Films with (001) faces: work function and density of states near the Fermi level

Calculations with RPBE in VASP provide the work function and density of states near the Fermi level of 6 films with (001) faces, which are given in the table below. Before the present calculations, all structures were relaxed with LDA.

```
crystal,crystal structure,film,work function (eV),DOS within 0.2 eV of the Fermi level (states/eV per atom)
CoNi2CuPt2(001),–,"12 Å, Co at the surface",5.083,1.2
PdSe2(001),Pa-3,6.1 Å,4.815,0.2
PdSi(001),Pnma,12.1 Å,4.467,0.4
Al2CoRu(001),P2_1,9.3 Å,4.384,1.1
MnGe(001),P2_13,9.2 Å,4.126,0.6
Ti2N(001),I4_1/amd,10.9 Å,3.349,0.6
```

Of the crystals listed, CoNi2CuPt2(001) has the highest density of states near the Fermi level, 1.2 states/eV per atom, and PdSe2(001) the lowest, 0.2 states/eV per atom. Sorting the crystals by density of states near the Fermi level gives no recognizable order in the work function.